Bulk modulus, mean nearest-neighbour distance and formation energy across crystals that contain bismuth

Here you will find 6 crystals that contain bismuth, each with its bulk modulus, mean nearest-neighbour distance and formation energy as calculated in GPAW 26.7.0 at the PBEsol level.

| crystal | bulk modulus (GPa) | mean nearest-neighbour distance (Å) | formation energy (eV/atom) |
|---|---|---|---|
| Li9Bi2Sb (Immm) | 31.45 | 2.84 | -0.595 |
| BaMg2Bi2 (P-3m1) | 35.43 | 3.07 | -0.647 |
| InBi (zinc blende) | 36.65 | 2.90 | 0.043 |
| CaMg2Bi2 (P-3m1) | 38.56 | 2.99 | -0.577 |
| AlInBiAs (R3m) | 49.27 | 2.58 | -0.078 |
| Li2LuBiS4 (C2/m) | 50.98 | 2.68 | -1.328 |

No clear link between the bulk modulus and the formation energy shows up in these results. Looking at the formation energy, Li2LuBiS4 is at the low end of the table with -1.328 eV/atom and InBi at the high end with 0.043 eV/atom.